### Computed maximum zone-centre phonon frequency without LO shift and effective electron mass for crystals that contain germanium

The table lists the maximum zone-centre phonon frequency without LO shift and effective electron mass of 13 crystals that contain germanium, calculated with PBEsol in VASP 6.6.1.

```
crystal        structure  max. phonon at Γ, no LO shift (cm⁻¹)  electron mass (mₑ)
Y2SiGeO7              Cm                                1009.7                0.47
HfGe5N8              I-4                                 864.5                0.22
KSrGeO3F           P-6m2                                 832.8                0.51
MgZnGe2O6           C2/c                                 811.5                0.31
ThGeO4            I4_1/a                                 746.1                0.55
Zr3GeO8            P-43m                                 725.8                2.05
CaLi2GeO4          I-42m                                 702.3                0.47
MgZnGe2O6             R3                                 681.0                0.28
SiGe         zinc blende                                 405.4                0.26
BaLiAgGeSe4          I-4                                 321.9                0.40
GeSe2              I-42d                                 289.8                0.54
Ba3GeO4            Pm-3m                                 269.2                0.33
Sr2Ge               Pnma                                 152.0                0.15
```

The lowest maximum zone-centre phonon frequency without LO shift, 152.0 cm⁻¹, belongs to Sr2Ge, and the highest, 1009.7 cm⁻¹, to Y2SiGeO7. Across the table, the maximum zone-centre phonon frequency without LO shift varies without evident dependence on the effective electron mass. ThGeO4 and GeSe2 are almost alike in effective electron mass, at 0.55 mₑ and 0.54 mₑ, while their values of maximum zone-centre phonon frequency without LO shift, 746.1 cm⁻¹ and 289.8 cm⁻¹, are well apart. Whether every crystal listed here can actually be made is not settled by such calculations, and some are known only on paper.